For 20 crystals that contain manganese, VASP 6.6.1 calculations at the PBE level give the net spin moment per atom and formation energy shown below. The column of mean atomic mass follows directly from each formula.

\begin{tabular}{lrrrr}
\hline
crystal & structure & net moment per atom (μB) & formation energy (eV/atom) & mean atomic mass (u) \\
\hline
MgMnZnN3 & Cc & 0.326 & -0.310 & 31.11 \\
MnAl12Co & Amm2 & 0.000 & -0.188 & 31.26 \\
MnSiP & Cmce & 0.000 & -0.311 & 38.00 \\
MnFe4B2P & I4/mcm & 1.062 & -0.410 & 41.36 \\
MnNi4SiB2 & I4/mcm & 0.322 & -0.290 & 42.43 \\
Mn7Zn5B3 & Pmma & 1.001 & -0.067 & 49.59 \\
La2MnAl8 & P4/mmm & 0.139 & -0.265 & 49.87 \\
Mn4NiP & Pccm & 0.000 & -0.043 & 51.57 \\
MnFe4Ni11 & Cm & 1.307 & -0.050 & 57.75 \\
Mn4Rh2C & Fd-3m & 1.660 & 0.091 & 62.51 \\
MnZnGe & P2\_1/m & 0.000 & 0.098 & 64.32 \\
Zr2Mn3Ga & P6\_3/mmc & 0.000 & -0.292 & 69.50 \\
Mn3Al3IrSn & P-6m2 & 0.706 & -0.084 & 69.59 \\
MnGeSe3 & R3c & 0.002 & -0.248 & 72.90 \\
VMnGaSn2 & Cmce & 0.460 & -0.051 & 82.60 \\
Rb2Mn5Sb4 & Cmcm & 0.000 & -0.029 & 84.79 \\
LaMnAs & Amm2 & 0.000 & -0.662 & 89.59 \\
Lu4MnGe8 & Pmm2 & 0.189 & -0.504 & 102.76 \\
Mn2Au2P & Cccm & 0.000 & -0.025 & 106.96 \\
Hf9Mn8Ni3 & I4/m & 0.354 & -0.138 & 111.10 \\
\hline
\end{tabular}

The net spin moment per atom does not follow the mean atomic mass in any clear way. The 3 entries that contain boron average 0.795 μB in net spin moment per atom, against 0.303 μB for all other entries.